Density and volume per atom in crystals that contain gallium

For 9 crystals that contain gallium, the table gives the density and volume per atom as calculated with SCAN in GPAW. The formula fixes the mean atomic mass, so no calculation enters it.

| crystal | structure | mean atomic mass (u) | density (g/cm³) | volume per atom (Å³) |
|---|---|---|---|---|
| GaTlTe2 | R-3m | 132.33 | 7.63 | 28.79 |
| NbGaPt | half-Heusler | 119.24 | 11.14 | 17.78 |
| AlGa3SbAs3 | P3m1 | 72.83 | 4.97 | 24.33 |
| ScGa3 | Cu3Au type | 63.53 | 6.26 | 16.86 |
| AlGa2AsP2 | P3m1 | 50.55 | 3.95 | 21.26 |
| LiGaGe | half-Heusler | 49.76 | 4.68 | 17.67 |
| AlGa | CsCl type | 48.35 | 4.77 | 16.85 |
| GaAl3N4 | Pm-3m | 25.84 | 4.99 | 8.59 |
| Na3GaF6 | Fm-3m | 25.27 | 3.23 | 12.99 |

The mean atomic mass and the volume per atom mostly go up together in this table. Compare NbGaPt and AlGa3SbAs3. The mean atomic mass of NbGaPt is higher, 119.24 u against 72.83 u, but its volume per atom is smaller: 17.78 Å³ against 24.33 Å³. The volume per atom is largest for GaTlTe2 and smallest for GaAl3N4: 28.79 Å³ against 8.59 Å³.